Each row is one of 14 films that contain aluminium, with its surface energy and mean nearest-neighbour distance as calculated with PET-OMat-S in UPET.

```
crystal	crystal structure	film	surface energy (J/m²)	mean nearest-neighbour distance (Å)
AlCoO3(0001)	R-3	8.6 Å	1.5	1.8169
YAlO3(11-20)	R-3c	5.3 Å	1.1	1.9280
Hf4Al2CN(11-20)	P-3m1	6.4 Å	1.9	2.2719
Al5AsP4(11-20)	R3m	7.8 Å	0.8	2.3566
AlGa2In2P5(11-20)	R3m	4.0 Å	0.5	2.3599
AlGa4As3P2(100)	I-4m2	7.9 Å	0.6	2.4069
Al3Ni2(0001)	P-3m1	9.8 Å	1.7	2.4229
Al2NiCu(100)	Imm2	4.1 Å	1.6	2.4394
AlCo(110)	CsCl type	22.2 Å	2.1	2.4502
Al5Ni2PtRu2(110)	P4/mmm	4.3 Å	1.7	2.5125
Al3Ni2Pt(010)	Cmmm	18.5 Å	1.5	2.5194
Al5Ni(100)	C2/m	20.0 Å	0.7	2.6090
Al3Cu(111)	Cu3Au type	6.8 Å	0.7	2.6975
Ta2NbAl9(100)	C2/m	13.6 Å	1.6	2.6983
```

Of all the crystals here, AlCo(110) gives the highest surface energy, 2.1 J/m², and AlGa2In2P5(11-20) the lowest surface energy, 0.5 J/m². Sorting these crystals by mean nearest-neighbour distance tells us nothing clear about their surface energy. In mean nearest-neighbour distance, Al3Cu(111) and Ta2NbAl9(100) are almost level, 2.6975 Å against 2.6983 Å. In surface energy they are clearly apart, 0.7 J/m² against 1.6 J/m². Split the table into the 3 crystals that contain phosphorus and the others, and the mean surface energy is 0.6 J/m² for the first group and 1.5 J/m² for the second.